For 7 crystals that contain tantalum, the density, density of states near the Fermi level, volume per atom and Debye temperature were calculated with PBEsol in GPAW, and the table gathers the results.

```
crystal,structure,density (g/cm³),DOS within 0.2 eV of the Fermi level (states/eV per atom),volume per atom (Å³),elastic Debye temperature (K)
TaNbN2,Pmm2,11.8,0.067,10.6,682
TaRh3,Cu3Au type,14.2,0.529,14.3,468
TaWSi2Ge2,Cmmm,10.7,0.250,14.6,518
Ta3Si2Ge4,C222,10.7,0.382,15.4,458
TaRh,P4/mmm,15.2,0.753,15.5,335
Ta2Mo,P-3m1,15.1,0.917,16.8,275
KTaSe3,cubic perovskite,5.9,0.420,25.7,273
```

Of all the crystals listed, TaNbN2 has the highest Debye temperature (682 K) and KTaSe3 the lowest Debye temperature (273 K). Crystals with a higher Debye temperature tend to have a smaller volume per atom.

One pair that goes against it is TaWSi2Ge2 and TaRh3. Although TaWSi2Ge2 has the higher Debye temperature, 518 K compared with 468 K, its volume per atom of 14.6 Å³ is larger than the 14.3 Å³ of TaRh3. With Debye temperatures of 275 K and 273 K, Ta2Mo and KTaSe3 are almost level in Debye temperature, but not in volume per atom, where they reach 16.8 Å³ and 25.7 Å³.